This table holds calculated density, elastic constant C33 and elastic constant C12 for 11 crystals that contain zinc. The method was PET-OMat-S+D3(BJ), run in UPET.

```
crystal     structure  density (g/cm³)  C33 (GPa)  C12 (GPa)
Zn3HgTe4         P3m1             6.31         89         35
Zn3HgSe4         P3m1             6.09        110         44
ZnCd2Te3        I-4m2             5.74         55         23
Zn2CdTe2Se       P3m1             5.64         86         35
Zn3Cd3Te5S       P3m1             5.60         87         37
MgZnCd3Te5        R3m             5.36         68         32
Zn4Te2SeS       P-42m             5.32         76         47
MgZnCd2Te4       P3m1             5.25         74         34
Zn3HgS4          P3m1             5.20        135         52
Zn2SeS          P-4m2             4.78         94         32
Cs2SrZnBr6       I4/m             4.27         36         15
```

- The elastic constant C33 ranges from 36 GPa for Cs2SrZnBr6 to 135 GPa for Zn3HgS4.
- Crystals with a higher elastic constant C33 mostly have a higher elastic constant C12 as well.
- Zn2SeS and Zn4Te2SeS break the tendency. With 94 GPa, the elastic constant C33 of Zn2SeS is higher than the 76 GPa of Zn4Te2SeS. Its elastic constant C12, 32 GPa, is lower than the 47 GPa of Zn4Te2SeS.
- One element moves down a group in the series Zn3HgS4 135 GPa, Zn3HgSe4 110 GPa, Zn3HgTe4 89 GPa. The elastic constant C33 goes down every time.
- 3 crystals in the table contain mercury. Their mean elastic constant C33 is 111 GPa. The others average 72 GPa.